Calculated lattice parameter a and transverse speed of sound of crystals with the rock-salt structure that contain oxygen

The table lists the lattice parameter a and transverse speed of sound of 7 crystals with the rock-salt structure that contain oxygen, calculated with rigid-ion Morse in LAMMPS 22 Jul 2025. The mean atomic mass is not a result of the calculations. It follows directly from the chemical formula.

```
crystal  mean atomic mass (u)  a (Å)  transverse speed of sound (km/s)
MgO                      20.2  4.240                             5.363
CaO                      28.0  4.775                             4.389
NiO                      37.3  4.190                             4.147
ZnO                      40.7  4.168                             3.912
CoO                      37.5  4.243                             3.808
SrO                      51.8  5.145                             2.868
BaO                      76.7  5.501                             2.186
```

A higher transverse speed of sound usually goes together with a lower mean atomic mass in this table. One exception is ZnO. Its transverse speed of sound is higher than that of CoO (3.912 km/s against 3.808 km/s), but its mean atomic mass, 40.7 u, is higher than that of CoO, 37.5 u. The highest transverse speed of sound in the table is that of MgO, 5.363 km/s, and the lowest is that of BaO, 2.186 km/s. The transverse speed of sound decreases steadily along MgO 5.363 km/s, CaO 4.389 km/s, SrO 2.868 km/s, BaO 2.186 km/s, in which a single element is replaced by the heavier members of its group.